Calculated values: ionisation energy, minimum direct gap, mean nearest-neighbour distance and surface energy of films that contain scandium

Each of the 11 films that contain scandium below is given with its ionisation energy, minimum direct gap, mean nearest-neighbour distance and surface energy. These were calculated with LDA in VASP 6.6.1.

| crystal | crystal structure | film | ionisation energy (eV) | minimum direct gap (eV) | mean nearest-neighbour distance (Å) | surface energy (J/m²) |
|---|---|---|---|---|---|---|
| LuScAlN3(010) | Imm2 | 4.5 Å | 3.63 | 0.879 | 2.0824 | 1.13 |
| ScAlN2(110) | P4/mmm | 12.8 Å | 3.86 | 1.083 | 2.0723 | 1.26 |
| ScInN2(100) | C2/m | 6.8 Å | 4.35 | 1.978 | 2.2024 | 1.16 |
| Sc2InN3(11-20) | P3m1 | 6.9 Å | 4.37 | 1.297 | 2.0271 | 1.74 |
| ScAlCu2O4(11-20) | P-3m1 | 7.5 Å | 4.53 | 1.822 | 1.8379 | 1.22 |
| ScInCu2O4(11-20) | P-3m1 | 8.1 Å | 4.64 | 0.641 | 1.8617 | 1.17 |
| LuScO3(11-20) | P3m1 | 6.9 Å | 5.04 | 3.158 | 2.0269 | 1.79 |
| Sc3Ga2N5(100) | C2/m | 3.5 Å | 5.18 | 0.334 | 2.0041 | 2.05 |
| ScZnAlO4(11-20) | R3m | 8.0 Å | 6.13 | 3.230 | 1.8754 | 1.44 |
| ScTaO4(001) | P2/c | 5.1 Å | 7.11 | 2.801 | 1.8895 | 1.56 |
| Sc2Si2O7(110) | C2/m | 15.1 Å | 7.51 | 4.219 | 1.7022 | 1.17 |

Of these crystals, Sc2Si2O7(110) has the highest ionisation energy, at 7.51 eV. LuScAlN3(010) has the lowest ionisation energy, at 3.63 eV. Where the ionisation energy is higher, the mean nearest-neighbour distance is mostly smaller.

Sc3Ga2N5(100) and ScAlCu2O4(11-20) go against this. The ionisation energy of Sc3Ga2N5(100) is higher, 5.18 eV against 4.53 eV. Yet its mean nearest-neighbour distance is larger, 2.0041 Å against 1.8379 Å. ScTaO4(001) and ScInCu2O4(11-20) break the tendency too. ScTaO4(001) has the higher ionisation energy, 7.11 eV against 4.64 eV. Yet its mean nearest-neighbour distance is larger: 1.8895 Å against 1.8617 Å. The table can be split by whether the crystals contain oxygen. The 6 that do have a mean ionisation energy of 5.83 eV. The others have a mean of 4.28 eV.